## Screening sheets that contain iron by net spin moment per atom and mean nearest-neighbour distance

The table below lists the net spin moment per atom and mean nearest-neighbour distance of 10 sheets that contain iron, calculated with PBEsol in GPAW 26.7.0.

```
crystal  net moment per atom (μB)  mean nearest-neighbour distance (Å)
FeCuO4                       0.43                                1.841
VFeCl6                       0.38                                2.336
Fe2AsCl                      1.19                                2.413
FeCl2                        1.33                                2.429
CrFeBr6                      0.25                                2.479
Fe2AsI                       1.23                                2.480
Fe2BiCl                      1.27                                2.492
FeBr2                        1.33                                2.578
FeIBr                        1.33                                2.657
FeI2                         1.33                                2.775
```

With almost equal mean nearest-neighbour distance, 2.479 Å for CrFeBr6 and 2.492 Å for Fe2BiCl, the two crystals still differ clearly in net spin moment per atom: 0.25 μB and 1.27 μB. There is a general trend for the mean nearest-neighbour distance and the net spin moment per atom to rise together, although it does not hold for every crystal. Compare Fe2BiCl and FeCl2. The mean nearest-neighbour distance of Fe2BiCl (2.492 Å) is larger than that of FeCl2 (2.429 Å), but the net spin moment per atom of Fe2BiCl (1.27 μB) is smaller than that of FeCl2 (1.33 μB). For the other crystals the mean net spin moment per atom is 0.88 μB, whereas the 3 crystals that contain iodine average 1.30 μB.